## Net spin moments per atom of crystals that contain nickel

For 8 crystals that contain nickel, the table gives the net spin moments per atom as calculated in the unnamed plane-wave code at the PBEsol level. Unlike the other columns, the mean atomic mass is fixed by the formula alone.

| crystal | net moment per atom (μB) | mean atomic mass (u) |
|---|---|---|
| LiNiP2O7 (C2) | 0.1 | 21.78 |
| MgNiO2 (P-6m2) | 0.1 | 28.75 |
| Mn3Co2NiSi6 (Cmmm) | 0.3 | 42.49 |
| MnFeNi6 (Cmmm) | 1.2 | 57.87 |
| NiPd (C2/m) | 0.5 | 82.56 |
| CoNiPd2 (Cmmm) | 0.8 | 82.62 |
| Co2Ni2PdPt3 (Amm2) | 0.8 | 115.86 |
| FeNiAu2 (P4/mmm) | 0.9 | 127.12 |

Crystals with a higher mean atomic mass mostly have a larger net spin moment per atom as well. Co2Ni2PdPt3 and MnFeNi6 go against this tendency. Co2Ni2PdPt3 has the higher mean atomic mass (115.86 u against 57.87 u), yet its net spin moment per atom is smaller: 0.8 μB against 1.2 μB.